# Calculated surface energy, electron affinity and band gap of films that contain silicon

I calculated the surface energy, electron affinity and band gap of 12 films that contain silicon with PBEsol, using VASP 6.6.1, and the values are collected below.

```
crystal            crystal structure    film  surface energy (J/m²)  electron affinity (eV)  band gap (eV)
SiGeO4(010)                       Pc   7.1 Å                    1.5                    4.95           3.01
Si3GeC2(100)                    Imm2   9.4 Å                    1.6                    4.80           0.51
SiGeP2(010)                       Cm   6.9 Å                    0.7                    4.69           0.30
Si2GeC(010)                       Cm   3.4 Å                    0.9                    4.09           0.83
TiSiC2(11-20)                 P6_3mc   6.3 Å                    2.0                    3.53           0.70
Si2N2O(010)                   Cmc2_1  11.0 Å                    2.2                    3.50           3.12
Ca2Si2As3Br3(010)                 Cm   4.1 Å                    0.3                    3.47           1.55
MgSiO3(100)                     C2/m  10.3 Å                    1.1                    3.34           3.18
ZnSiN2(100)                   Pna2_1   5.2 Å                    1.9                    3.32           2.29
ZrSiO4(001)                   I4_1/a   5.2 Å                    1.1                    3.23           4.19
CeFeSi(100)                   P4/nmm   4.0 Å                    1.5                    3.10           0.17
Ca4SiGe(101)                  P4/mmm  12.3 Å                    0.5                    2.23           0.64
```

Of all entries, SiGeO4(010) shows the largest electron affinity, at 4.95 eV, while the smallest electron affinity belongs to Ca4SiGe(101), at 2.23 eV. In this table I see no clear relation between the surface energy and the electron affinity.